# Manganese vacancies compared by maximum shift of a host atom, defect formation energy and outward shift of the neighbours

The following table gathers the maximum shift of a host atom, defect formation energy and outward shift of the neighbours of 11 manganese vacancies. All values come from calculations with r2SCAN, carried out in the unnamed plane-wave code.

```
crystal	crystal structure	defect	max. shift of a host atom (Å)	defect formation energy (eV)	mean outward shift of neighbours (Å)
Mn2O3	Ia-3	Mn vacancy (site 1 of 2), cell of 39 atoms	0.377	-1.49	0.32
ScMnAsO	P4/nmm	Mn vacancy, cell of 31 atoms	0.295	0.01	-0.11
MnPt7	Fm-3m	Mn vacancy, cell of 31 atoms	0.029	2.36	-0.03
MnS	R-3m	Mn vacancy, cell of 27 atoms	0.133	2.78	0.12
Rb2MnS2	Ibam	Mn vacancy, cell of 29 atoms	0.586	2.88	0.31
MnPt5P	P4/mmm	Mn vacancy, cell of 27 atoms	0.042	3.09	-0.02
MnCr2O4	spinel	Mn vacancy (site 2 of 2), cell of 27 atoms	0.100	4.45	0.10
MnAl2O4	spinel	Mn vacancy, cell of 27 atoms	0.161	5.42	0.07
MnNiHO3	Cmc2_1	Mn vacancy, cell of 23 atoms	0.326	6.22	0.14
MnNiO3	R-3	Mn vacancy, cell of 39 atoms	0.303	8.54	0.17
MnHgO3	cubic perovskite	Mn vacancy, cell of 39 atoms	0.207	9.27	0.09
```

The table suggests that the outward shift of the neighbours generally follows the maximum shift of a host atom: crystals whose maximum shift of a host atom is larger mostly have an outward shift of the neighbours that is larger too. Looking closely, the Mn vacancy in ScMnAsO and the Mn vacancy in MnCr2O4 do not fit the pattern. The maximum shift of a host atom is 0.295 Å for the Mn vacancy in ScMnAsO and 0.100 Å for the Mn vacancy in MnCr2O4, while the outward shift of the neighbours is -0.11 Å for the Mn vacancy in ScMnAsO and 0.10 Å for the Mn vacancy in MnCr2O4, so the outward shift of the neighbours of the Mn vacancy in ScMnAsO is smaller. The maximum shift of a host atom is largest for the Mn vacancy in Rb2MnS2, where it reaches 0.586 Å, and smallest for the Mn vacancy in MnPt7, where it comes to 0.029 Å.

The energies listed are those of neutral defects, where atoms are exchanged with the pure elements.